**Crystals of space group P4/mbm that contain silicon and their band gaps**

We ran PBEsol calculations in SIESTA for 7 crystals of space group P4/mbm that contain silicon. The table shows the resulting band gaps. The crystal structures were relaxed beforehand with another method, r2SCAN. The mean atomic mass is not a calculated result. It follows from the formula. Band gaps from PBEsol are usually smaller than measured ones.

| crystal | mean atomic mass (u) | band gap (eV) |
|---|---|---|
| Ti3Si2 | 40 | 0.00 |
| Hf3Si2 | 118 | 0.00 |
| K3SiH7 | 14 | 2.91 |
| K3SiF7 | 25 | 6.21 |
| La3Si2 | 95 | 0.00 |
| K3SiBr7 | 64 | 1.82 |
| K3SiCl7 | 36 | 3.30 |

Going down a group gives this series: K3SiF7 6.21 eV, K3SiCl7 3.30 eV, K3SiBr7 1.82 eV. The band gap drops with every step. Crystals with a higher mean atomic mass tend to have a smaller band gap. Compare K3SiF7 (mean atomic mass 25 u, band gap 6.21 eV) with K3SiH7 (mean atomic mass 14 u, band gap 2.91 eV). K3SiF7 has the higher mean atomic mass, yet the larger band gap. Take the 4 crystals that contain potassium. On average, their band gap is 3.56 eV. The other crystals average 0.00 eV.